## Computed density of states near the Fermi level, change in volume per atom and distance to the site's neighbours for a set of point defects in crystals that contain hafnium

Below are 10 point defects in crystals that contain hafnium. For each one, VASP 6.6.1 calculations at the LDA level give the density of states near the Fermi level, change in volume per atom and distance to the site's neighbours shown.

| crystal | crystal structure | defect | DOS within 0.4 eV of the Fermi level (states/eV per atom) | change in volume (%) | mean distance to neighbours (Å) |
|---|---|---|---|---|---|
| HfTiN2 | P4/mmm | 25% W | 0.37 | -1.92 | 2.156 |
| HfTaC2 | R-3m | 25% N | 0.29 | -1.33 | 2.243 |
| HfTi2CN2 | P-3m1 | V-doped, cell of 24 atoms | 0.33 | -0.75 | 2.134 |
| Hf3TaNb2N6 | P3m1 | Zr-doped, cell of 48 atoms | 0.30 | 0.17 | 2.227 |
| HfAlN | Pmn2_1 | 25% C | 0.18 | 0.34 | 1.988 |
| HfTiC2 | R-3m | Ta-doped, cell of 28 atoms | 0.17 | 0.70 | 2.194 |
| HfNbCN | R3m | 25% O | 0.29 | 0.73 | 2.332 |
| MgHfP2 | R-3m | Ge-doped, cell of 28 atoms | 0.25 | 0.76 | 2.668 |
| HfMoCN | P3m1 | 11.1% Sn | 0.43 | 1.98 | 2.328 |
| ZrHfN2 | P-6m2 | P-doped, cell of 36 atoms | 0.25 | 2.87 | 2.397 |

The distance to the site's neighbours ranges from 1.988 Å for HfAlN with 25% C up to 2.668 Å for Ge-doped MgHfP2. In general, a larger distance to the site's neighbours goes with a larger change in volume per atom in this table. HfTaC2 with 25% N and HfAlN with 25% C go against the tendency. The distance to the site's neighbours of HfTaC2 with 25% N is larger (2.243 Å, compared with 1.988 Å), and still its change in volume per atom is smaller: -1.33 % compared with 0.34 %.